Calculations with BLYP+D3(BJ), performed in VASP, provide the volume per atom and density of the 6 elemental crystals gathered in the following table.

| crystal | structure | volume per atom (Å³) | density (g/cm³) |
|---|---|---|---|
| Rb | fcc | 83.19 | 1.7 |
| Rh | fcc | 13.84 | 12.3 |
| Cu | fcc | 11.16 | 9.5 |
| Ag | bcc | 17.10 | 10.5 |
| In | bcc | 27.25 | 7.0 |
| Ga | I4/mmm | 18.55 | 6.2 |

At one end of the range stands Rh, with a density of 12.3 g/cm³, and at the other Rb, with 1.7 g/cm³. The density and the volume per atom broadly move in opposite directions: where the density is higher, the volume per atom is usually smaller. Among the departures from this tendency is Rh. Its density of 12.3 g/cm³ exceeds the 9.5 g/cm³ of Cu, whereas its volume per atom (13.84 Å³) is larger than the 11.16 Å³ found for Cu. It may seem surprising that Rh is denser than Cu while having more volume per atom. The explanation is the mean atomic mass: 103 u for Rh against 64 u for Cu. As density equals mean atomic mass divided by volume per atom, the heavier atoms settle the comparison.